### Values of band gaps for a set of crystals that contain scandium

Using GPAW 26.7.0 with PW91, we computed the band gaps of 9 crystals that contain scandium. The results are listed in the table. A note on structures. These were relaxed with PBEsol before the calculations here. Unlike the other columns, the mean atomic mass needs no calculation. The formula gives it.

```
crystal     structure  mean atomic mass (u)  band gap (eV)
ScAl3N4            Cm                  22.7            3.7
Sc2GaInS6          R3                  46.7            1.0
Sc2GaInO6          R3                  37.0            3.4
ScGa2InN4       P-42m                  44.4            1.8
MgScPtSi       P6_3mc                  73.1            0.0
Sc2AlN3          Imm2                  26.5            2.4
ScFe2BiO6          R3                  46.2            0.0
Sc2GaInSe6         R3                  74.8            0.3
Sc2AlBiO6       P-6m2                  42.2            1.9
```

The mean atomic mass and the band gap tend to move in opposite directions in this table. A crystal with a higher mean atomic mass will most often have a smaller band gap. A few may break the pattern. The trend does not hold for every pair. Compare Sc2GaInSe6 with ScFe2BiO6. The mean atomic mass of Sc2GaInSe6 is 74.8 u, that of ScFe2BiO6 is 46.2 u. But the band gap of Sc2GaInSe6 is larger, at 0.3 eV against 0.0 eV. In the series Sc2GaInO6 3.4 eV, Sc2GaInS6 1.0 eV, Sc2GaInSe6 0.3 eV, one element moves down its group. With each step the band gap gets smaller.